# Calculated defect formation energy, outward shift of the neighbours and gap between filled and empty levels of oxygen vacancies in crystals that contain oxygen

The table below lists the defect formation energy, outward shift of the neighbours and gap between filled and empty levels of 16 oxygen vacancies in crystals that contain oxygen, calculated with LDA in VASP.

```
crystal     crystal structure                                                              defect  defect formation energy (eV)  mean outward shift of neighbours (Å)  gap between filled and empty levels (eV)
Ba2SrTi3O9               P4mm                           O vacancy (site 3 of 6), cell of 29 atoms                          5.95                                 0.108                                     0.000
Ta2O5                    Pbam                           O vacancy (site 1 of 3), cell of 27 atoms                          2.13                                -0.002                                     0.111
TaNbO5                     Pm                 O vacancy (next to 2 Nb and 1 Ta), cell of 27 atoms                          6.04                                 0.014                                     0.209
LaYO3                  P2_1/m                  O vacancy (next to 3 La and 1 Y), cell of 29 atoms                          7.24                                 0.047                                     0.526
YScTa2O8                   P2            O vacancy (next to 1 Sc, 1 Ta and 1 Y), cell of 23 atoms                          7.20                                -0.049                                     0.656
HfO2                 P4_2/mnm                                         O vacancy, cell of 23 atoms                          7.66                                -0.012                                     0.882
Y3ScO6                     R3                           O vacancy (site 1 of 2), cell of 29 atoms                          7.27                                 0.066                                     1.044
HfSnO4                   Cmmm                 O vacancy (next to 1 Hf and 2 Sn), cell of 23 atoms                          4.94                                -0.068                                     1.045
SnO2                 P4_2/mnm  O vacancy, +3% biaxial strain in the (001) plane, cell of 23 atoms                          4.49                                -0.035                                     1.101
SnSiO4                P-42_1m                           O vacancy (3-fold site), cell of 23 atoms                          4.88                                -0.036                                     1.910
Ga3InGeO8                  Cm                           O vacancy (site 2 of 8), cell of 25 atoms                          4.75                                -0.063                                     1.952
AlGaO3                   C2/m                 O vacancy (next to 3 Al and 1 Ga), cell of 29 atoms                          5.96                                -0.025                                     2.615
Al2O3                    C2/m                           O vacancy (site 1 of 3), cell of 29 atoms                          1.41                                -0.058                                     3.343
Mg2SiGeO6                  R3                           O vacancy (site 2 of 2), cell of 39 atoms                          5.68                                -0.015                                     3.490
SiGeO4                     Pc                           O vacancy (site 1 of 4), cell of 23 atoms                          4.19                                -0.265                                     4.432
SiO2                 P4_32_12                                         O vacancy, cell of 23 atoms                          0.85                                -0.280                                     5.448
```

In most cases, a crystal with a larger outward shift of the neighbours than another has the smaller gap between filled and empty levels of the two. Compared with the O vacancy in HfSnO4, the O vacancy in Mg2SiGeO6 has a larger outward shift of the neighbours (-0.015 Å versus -0.068 Å) but a larger gap between filled and empty levels (3.490 eV versus 1.045 eV), contrary to the general pattern. The comparison of the O vacancy in Y3ScO6 with the O vacancy in Ta2O5 also runs against the tendency. With an outward shift of the neighbours of 0.066 Å, compared with -0.002 Å for the O vacancy in Ta2O5, the O vacancy in Y3ScO6 has the larger outward shift of the neighbours of the two, but its gap between filled and empty levels is larger: 1.044 eV against 0.111 eV.

Defect energies here are for neutral defects, with atoms exchanged with the pure elements.